# Point defects in crystals that contain tin compared by maximum shift of a host atom and outward shift of the neighbours

We calculated the maximum shift of a host atom and outward shift of the neighbours of 13 point defects in crystals that contain tin with CHGNet 0.3.0, using the chgnet package, and collected the results in the table below.

| crystal | crystal structure | defect | max. shift of a host atom (Å) | mean outward shift of neighbours (Å) |
|---|---|---|---|---|
| Si6GeSn3 | R3m | Sn vacancy (site 3 of 3), cell of 29 atoms | 2.4 | −0.787 |
| Si2SnC3 | I-4m2 | C-on-Sn antisite, cell of 30 atoms | 0.6 | −0.560 |
| Si5Sn | Fmm2 | Si-on-Sn antisite (site 2 of 2), cell of 36 atoms | 0.2 | −0.196 |
| Si4GeSnN8 | Pm | N-on-Si antisite (site 4 of 4), cell of 28 atoms | 0.8 | −0.125 |
| CdCu2SnS4 | I-42m | Cd vacancy, cell of 31 atoms | 0.1 | −0.037 |
| SnPb2Se3 | P-3m1 | Sn-on-Se antisite (next to 3 Pb and 3 Sn), cell of 24 atoms | 0.0 | 0.025 |
| SnO2 | rutile | Sn vacancy, cell of 23 atoms | 0.1 | 0.040 |
| CsTlSnF6 | P3m1 | F vacancy (1-fold site), cell of 26 atoms | 0.7 | 0.041 |
| SnC | P6_3mc | C vacancy (site 4 of 4), cell of 47 atoms | 0.1 | 0.087 |
| Si5SnC6 | Cm | C vacancy (site 1 of 6), cell of 35 atoms | 0.2 | 0.154 |
| Pt2Si3Sn2C3 | P3m1 | C vacancy (next to 1 Si), cell of 39 atoms | 0.2 | 0.221 |
| Si2Ge3SnN8 | Pm | Sn-on-Si antisite (site 1 of 2), cell of 28 atoms | 0.6 | 0.249 |
| Si4SnC5 | P3m1 | Si vacancy (site 2 of 4), cell of 29 atoms | 0.3 | 0.272 |

The largest maximum shift of a host atom in the table belongs to the Sn vacancy in Si6GeSn3 (2.4 Å), and the smallest to the Sn-on-Se antisite in SnPb2Se3 (0.0 Å). Comparing the outward shift of the neighbours with the maximum shift of a host atom across the table shows no clear pattern. Among the 3 crystals that contain germanium, the mean maximum shift of a host atom comes to 1.3 Å. The other crystals reach a mean of 0.2 Å.